## Poisson's ratio, density, transverse speed of sound and elastic constant C44 for a set of crystals that contain selenium

Calculations with PBEsol, carried out in SIESTA 5.4.2, provide the Poisson's ratio, density, transverse speed of sound and elastic constant C44 of the 7 crystals that contain selenium listed in the table below.

```json
[
  {"crystal": "HgCdSe2 (P6_3mc)", "Poisson's ratio": 0.39, "density (g/cm³)": 6.675, "transverse speed of sound (km/s)": 1.4, "C44 (GPa)": 10.8},
  {"crystal": "MgHgSe2 (P6_3mc)", "Poisson's ratio": 0.38, "density (g/cm³)": 5.621, "transverse speed of sound (km/s)": 1.5, "C44 (GPa)": 10.7},
  {"crystal": "Mg2GaCuSe4 (I-42m)", "Poisson's ratio": 0.35, "density (g/cm³)": 4.240, "transverse speed of sound (km/s)": 2.0, "C44 (GPa)": 22.4},
  {"crystal": "SrAg2Se2 (P-3m1)", "Poisson's ratio": 0.35, "density (g/cm³)": 6.327, "transverse speed of sound (km/s)": 1.7, "C44 (GPa)": 15.4},
  {"crystal": "GaCuSe2 (I-42d)", "Poisson's ratio": 0.32, "density (g/cm³)": 5.423, "transverse speed of sound (km/s)": 2.2, "C44 (GPa)": 35.8},
  {"crystal": "Al3CuAs2Se2 (P-4m2)", "Poisson's ratio": 0.30, "density (g/cm³)": 4.160, "transverse speed of sound (km/s)": 2.8, "C44 (GPa)": 40.3},
  {"crystal": "Na3PSe4 (I-43m)", "Poisson's ratio": 0.30, "density (g/cm³)": 3.599, "transverse speed of sound (km/s)": 1.8, "C44 (GPa)": 10.6}
]
```

In most cases, a higher density is accompanied by a higher Poisson's ratio. SrAg2Se2 departs from this tendency: its density is higher than that of MgHgSe2 (6.327 g/cm³ against 5.621 g/cm³), yet its Poisson's ratio is lower (0.35 against 0.38).